Calculated density and volume per atom for a set of crystals of two elements

For 9 crystals of two elements, the density and volume per atom given here were obtained from calculations with PBE, performed in VASP. The mean atomic mass requires no calculation of the crystal, since it is fixed by the chemical formula.

```
crystal	density (g/cm³)	mean atomic mass (u)	volume per atom (Å³)
SnS2 (P6_222)	2.724	60.9	37.157
SiC3 (R3m)	3.250	16.0	8.190
LiBr (NiAs type)	3.463	43.4	20.824
Sn5C (P3m1)	5.646	100.9	29.685
SnSe (NiAs type)	5.795	98.8	28.323
PbSb (rock salt)	8.415	164.5	32.459
Co5Pd3 (P-6m2)	10.010	76.7	12.730
FePd9 (P-6m2)	11.140	101.4	15.110
W5Mo2 (C2/m)	16.408	158.7	16.064
```

The table shows a tendency for the mean atomic mass to increase along with the density, such that crystals with a higher density mostly have a higher mean atomic mass. A counterexample is provided by Co5Pd3 and Sn5C. With a density of 10.010 g/cm³, Co5Pd3 exceeds the 5.646 g/cm³ of Sn5C in this respect, yet its mean atomic mass is lower: 76.7 u, as opposed to 100.9 u for Sn5C. Sn5C has heavier atoms than Co5Pd3 and is nevertheless less dense. The explanation lies in the volume per atom, which is 29.685 Å³ for Sn5C and 12.730 Å³ for Co5Pd3, since density is the ratio of mean atomic mass to volume per atom. Of all the entries, W5Mo2 shows the highest density (16.408 g/cm³), while SnS2 shows the lowest density (2.724 g/cm³).